The table below lists the effective electron mass and effective hole mass of 10 crystals that contain tantalum. All values were calculated with r2SCAN+rVV10 in VASP 6.6.1. The geometries used here come from an earlier relaxation with r2SCAN.

```
crystal	electron mass (mₑ)	hole mass (mₑ)
Ta2O5 (C2/c)	1.969	3.9
ScTaSiGeO8 (I-4m2)	2.044	3.2
TaVO5 (P2_1/m)	2.822	2.4
TaNbIn2O8 (P2)	1.251	2.0
Ta2O5 (Pmm2)	0.585	1.8
Lu3Y3Ta2O14 (C2)	1.213	1.8
TaCu3SeS3 (R3m)	1.163	0.7
Sc2TaNbN4O2 (Amm2)	0.456	0.6
TaSn2BiO6 (R-3)	0.975	0.6
Mg2TaN3 (C2/m)	0.408	0.5
```

The effective electron mass ranges from 0.408 mₑ for Mg2TaN3 to 2.822 mₑ for TaVO5. A larger effective hole mass usually goes together with a larger effective electron mass in this table. The tendency does not hold for Ta2O5 (C2/c) and TaVO5. Of the two, Ta2O5 (C2/c) has the larger effective hole mass, at 3.9 mₑ compared with 2.4 mₑ. Its effective electron mass, however, is smaller: 1.969 mₑ compared with 2.822 mₑ. Not all of these crystals are necessarily possible to make. Calculations of this kind cannot show this, and some crystals exist only on paper.